### Computed maximum zone-centre phonon frequency without LO shift and bulk modulus across crystals that contain gallium

So far, 8 crystals that contain gallium have been calculated with MACE-MPA-0 in MACE, and their maximum zone-centre phonon frequency without LO shift and bulk modulus are listed in the table.

| crystal | max. phonon at Γ, no LO shift (cm⁻¹) | bulk modulus (GPa) |
|---|---|---|
| AlGa2N3 (I-4m2) | 731.95 | 161.03 |
| MnGaFe (P6_3/mmc) | 267.46 | 125.26 |
| Sc3GaCu4O8 (P-3m1) | 712.21 | 137.36 |
| Ga6As5P (P3m1) | 339.43 | 70.06 |
| AlGa5AsP5 (Cm) | 401.23 | 72.88 |
| SrGa2 (P6/mmm) | 185.68 | 41.75 |
| AlGa3Sb3As (R3m) | 325.63 | 50.79 |
| GaBSbP (P3m1) | 432.19 | 75.80 |

For maximum zone-centre phonon frequency without LO shift, the range runs from 185.68 cm⁻¹ for SrGa2 up to 731.95 cm⁻¹ for AlGa2N3. As a rule, a higher maximum zone-centre phonon frequency without LO shift goes along with a higher bulk modulus in this table. For Ga6As5P and MnGaFe, things go the other way: Ga6As5P leads in maximum zone-centre phonon frequency without LO shift with 339.43 cm⁻¹ against 267.46 cm⁻¹, but its bulk modulus is lower, at 70.06 GPa compared with 125.26 GPa.